r2SCAN+rVV10 calculations in VASP supplied the gap between filled and empty levels and maximum atomic spin moment of the 8 point defects in crystals that contain aluminium in the following table. The crystal structures had been relaxed beforehand with r2SCAN.

| crystal | crystal structure | defect | gap between filled and empty levels (eV) | max. spin moment of an atom (μB) |
|---|---|---|---|---|
| AlIn2N3 | P3m1 | In vacancy (site 3 of 4), cell of 35 atoms | 0.071 | 0.63 |
| Al5Ga3As8 | Cm | As vacancy (site 6 of 6), cell of 31 atoms | 0.000 | 0.08 |
| Al2O3 | R3m | Zn-doped, cell of 35 atoms | 0.000 | 0.11 |
| Al3InN4 | Pm | 6.25% C | 0.867 | 0.31 |
| AlGaTe2 | – | 20% Pb, sheet | 0.428 | 0.15 |
| Al8SbAs7 | C2 | 3.57% Sn | 0.243 | 0.28 |
| AlN | wurtzite | Ge-doped, cell of 48 atoms | 0.000 | 0.31 |
| AlGaB2N4 | Amm2 | N vacancy (next to 2 Al and 2 B), cell of 31 atoms | 0.964 | 0.17 |

Whether the maximum atomic spin moment is high or low tells little about the gap between filled and empty levels of these crystals.